The table below lists the Poisson's ratio, effective electron mass, shear modulus and bulk modulus of 7 crystals that contain bromine, all calculated with LDA in VASP.

```
crystal    structure  Poisson's ratio  electron mass (mₑ)  shear modulus (GPa)  bulk modulus (GPa)
CsPbBr2Cl     P4/mmm            0.338               0.169                  9.8                  27
CsPbBrCl2     P4/mmm            0.340               0.172                 10.1                  28
CuSbBr4         P2/m            0.367               0.317                 10.3                  35
MgSn2Br6       P-31m            0.362               0.337                 11.4                  37
CsBa2PBr2      P-6m2            0.300               0.344                 12.9                  28
Li5Br2Cl3       R-3m            0.230               0.494                 24.9                  38
MoAsBr           R3m            0.228               0.424                 39.7                  60
```

In most cases, a crystal with a larger effective electron mass also showed a higher shear modulus. Against this tendency, the shear modulus of Li5Br2Cl3 (24.9 GPa) was lower than that of MoAsBr (39.7 GPa), even though Li5Br2Cl3 had the larger effective electron mass (0.494 mₑ against 0.424 mₑ). The effective electron mass ranged from 0.169 mₑ for CsPbBr2Cl up to 0.494 mₑ for Li5Br2Cl3.